For 17 crystals that contain iron, the volumes per atom below were calculated with MACE-MPA-0 in MACE. The mean atomic mass is not a calculated result. It follows from the formula.

\begin{tabular}{lrr}
\hline
crystal & mean atomic mass (u) & volume per atom (Å³) \\
\hline
FeCoMo4B4 (P4/m) & 54.2 & 10.315 \\
HfMn3Fe3SiGe5 (P2) & 69.4 & 13.753 \\
InFeO3 (R3c) & 43.7 & 11.856 \\
Fe6AuPt (P4/mmm) & 90.9 & 13.305 \\
MnFeCo2Ni2Pt2 (P4/mmm) & 92.0 & 12.775 \\
LuGaFeO4 (R3m) & 52.1 & 12.717 \\
FePtSb (P-62m) & 124.2 & 17.137 \\
Fe7Co5Ni2 (Cmmm) & 57.4 & 11.686 \\
Ga4Fe (Im-3m) & 66.9 & 16.700 \\
V6FeAu (Pm-3) & 69.8 & 13.442 \\
FeCo3Ni3Pd (P4mm) & 64.4 & 11.736 \\
FeB (I4\_1/amd) & 33.3 & 7.785 \\
Fe3NiSi8 (Pmmm) & 37.6 & 13.248 \\
Fe2SbTe (P-6m2) & 90.3 & 17.668 \\
CrFeO3 (R3c) & 31.2 & 10.463 \\
Fe2Si5 (P4/mmm) & 36.0 & 13.278 \\
Fe2Ni (CdI2 type) & 56.8 & 11.646 \\
\hline
\end{tabular}

The volume per atom ranges from 7.785 Å³ for FeB to 17.668 Å³ for Fe2SbTe. Where the mean atomic mass is higher, the volume per atom tends to be larger as well. Fe7Co5Ni2 breaks this tendency: its mean atomic mass is higher than that of Fe2Si5 (57.4 u against 36.0 u), yet its volume per atom is smaller (11.686 Å³ against 13.278 Å³). MnFeCo2Ni2Pt2 and Fe2SbTe nearly match in mean atomic mass (92.0 u, 90.3 u). In volume per atom they clearly do not (12.775 Å³, 17.668 Å³).